On the substitution energy, change in volume per atom and distance to the site's neighbours of point defects in crystals that contain tellurium

We calculated the substitution energy, change in volume per atom and distance to the site's neighbours of 17 point defects in crystals that contain tellurium with PET-MAD-S 1.6+D3(BJ) in UPET. The table reports the results.

| crystal | crystal structure | defect | substitution energy (eV) | change in volume (%) | mean distance to neighbours (Å) |
|---|---|---|---|---|---|
| ZnCd3Te2Se2 | P3m1 | Al-doped, cell of 32 atoms | −0.1 | −1.1 | 2.62 |
| MgCd4Te2Se3 | Cm | Ga-doped, cell of 30 atoms | 0.7 | −1.1 | 2.51 |
| VAg3Te4 | P-43m | Se-doped, cell of 32 atoms | −0.4 | −0.8 | 2.53 |
| CdHg3Te4 | Pmm2 | Al-doped, cell of 32 atoms | −0.8 | −0.7 | 2.65 |
| Mo2TeS3 | P-6m2 | As-doped, cell of 36 atoms | −0.2 | −0.6 | 2.51 |
| Mo4Te3Se5 | P3m1 | As-doped, cell of 36 atoms | 0.9 | −0.3 | 2.53 |
| Mo2TeSe3 | P3m1 | As-doped, −3% biaxial strain in the (0001) plane, cell of 24 atoms | 0.9 | −0.1 | 2.54 |
| Mo4Te3Se2S3 | Cm | Sb-doped, cell of 24 atoms | 0.6 | 0.1 | 2.77 |
| GaTlTeSe | R3m | Bi-doped, cell of 28 atoms | 0.9 | 0.2 | 2.70 |
| WMoTeS3 | P3m1 | P-doped, cell of 36 atoms | 1.5 | 0.2 | 2.42 |
| MoTeSe | P-6m2 | Bi-doped, cell of 24 atoms | 0.9 | 0.3 | 2.86 |
| Ga2TeSe | R3m | I-doped, −1% biaxial strain in the (0001) plane, cell of 28 atoms | 0.4 | 0.5 | 2.77 |
| Sb2Te2Se | P-1 | Cl-doped, cell of 30 atoms | −0.5 | 1.0 | 3.13 |
| W2TeS3 | P3m1 | Br-doped, cell of 24 atoms | 1.2 | 1.3 | 2.61 |
| ZnTe | zinc blende | In-doped, cell of 32 atoms | 0.5 | 1.6 | 2.79 |
| As2Te3 | C2/m | Pb-doped, cell of 30 atoms | −0.6 | 2.3 | 3.11 |
| GaCuTe2 | I-42d | Pb-doped, cell of 32 atoms | 1.2 | 2.6 | 2.95 |

As a rule, a larger distance to the site's neighbours goes with a larger change in volume per atom, though the rule need not hold for every pair. One exception is Al-doped ZnCd3Te2Se2. Its distance to the site's neighbours of 2.62 Å exceeds the 2.42 Å of P-doped WMoTeS3, but its change in volume per atom (−1.1 %) is smaller than that of P-doped WMoTeS3 (0.2 %). Averaged over the 3 crystals that contain cadmium, the change in volume per atom is −1.0 %. For the remaining crystals the mean is 0.6 %. Sb-doped Mo4Te3Se2S3 and In-doped ZnTe match closely in distance to the site's neighbours, at 2.77 Å and 2.79 Å respectively. Their changes in volume per atom, 0.1 % and 1.6 %, do not.

All defects considered here carry no charge. Their energies are given for exchange of atoms with the pure elements.